**Computed basal-plane product of resistivity and mean free path and basal-plane Drude plasma energy across crystals of space group P3m1 that contain nitrogen**

For 15 crystals of space group P3m1 that contain nitrogen we calculated the basal-plane product of resistivity and mean free path and basal-plane Drude plasma energy with PBE in Quantum ESPRESSO 7.5, and the results are in the table below. The mean atomic mass is not a calculated result. It follows directly from the formula.

```
crystal  basal-plane product of resistivity and mean free path (×10⁻¹⁶ Ω m²)  basal-plane Drude plasma energy (eV)  mean atomic mass (u)
AlMoN2                                                                11.808                                  3.48                  37.7
NbVCN                                                                 10.073                                  4.36                  42.5
NbCrCN                                                                10.938                                  3.95                  42.7
NbVN2                                                                 15.058                                  3.16                  43.0
ZrNbCN                                                                31.170                                  2.89                  52.5
NbMoCN                                                                20.567                                  3.53                  53.7
NbRuCN                                                                 7.373                                  4.73                  55.0
AlWN2                                                                 16.522                                  3.12                  59.7
TaVN2                                                                 30.298                                  2.47                  65.0
HfMoCN                                                                11.421                                  4.15                  75.1
NbWCN                                                                 20.921                                  3.82                  75.7
WMoN2                                                                 10.838                                  4.45                  77.0
TaVN                                                                  10.563                                  4.81                  82.0
TaMoN                                                                  7.346                                  6.22                  97.0
HfWCN                                                                 10.920                                  4.29                  97.1
```

On the whole, the basal-plane product of resistivity and mean free path and the basal-plane Drude plasma energy move in opposite directions: a larger basal-plane product of resistivity and mean free path tends to come with a lower basal-plane Drude plasma energy. NbWCN and NbVN2 go the other way. Although the basal-plane product of resistivity and mean free path of NbWCN (20.921 ×10⁻¹⁶ Ω m²) is larger than that of NbVN2 (15.058 ×10⁻¹⁶ Ω m²), the basal-plane Drude plasma energy of NbWCN (3.82 eV) is higher than that of NbVN2 (3.16 eV).

In terms of basal-plane Drude plasma energy, TaVN2 sits at the low end with 2.47 eV and TaMoN at the high end with 6.22 eV. Down the group, the basal-plane Drude plasma energy moves back and forth rather than steadily: NbCrCN 3.95 eV, NbMoCN 3.53 eV, NbWCN 3.82 eV.